We calculate the volume per atom and density of 7 crystals of three elements. We use SevenNet-0 and run the calculations in SevenNet. The table below shows the results. The mean atomic mass is not a calculated result. It follows from the formula alone.

| crystal | structure | volume per atom (Å³) | mean atomic mass (u) | density (g/cm³) |
|---|---|---|---|---|
| CrNiO2 | P3m1 | 9.686 | 35.7 | 6.1 |
| LiAgCl2 | R-3m | 19.744 | 46.4 | 3.9 |
| Ag3NO4 | P-43n | 13.240 | 50.2 | 6.3 |
| CaIrO3 | Cmcm | 11.668 | 56.1 | 8.0 |
| GaIn5N6 | P3m1 | 15.355 | 60.7 | 6.6 |
| BiFeO3 | R3c | 12.939 | 62.6 | 8.0 |
| Hf2CN | P4/mmm | 12.099 | 95.7 | 13.1 |

Hf2CN has the highest density in the table, at 13.1 g/cm³. LiAgCl2 has the lowest, at 3.9 g/cm³. The mean atomic mass and the density tend to rise together. A higher mean atomic mass usually goes with a higher density.

An exception is LiAgCl2 against CrNiO2. Its mean atomic mass is higher (46.4 u against 35.7 u), yet its density is lower (3.9 g/cm³ against 6.1 g/cm³). The atoms of LiAgCl2 are heavier, yet LiAgCl2 is the less dense crystal. They take up more room: 19.744 Å³ per atom against 9.686 Å³ for CrNiO2. Density is mean atomic mass over volume per atom, so the larger volume decides the matter.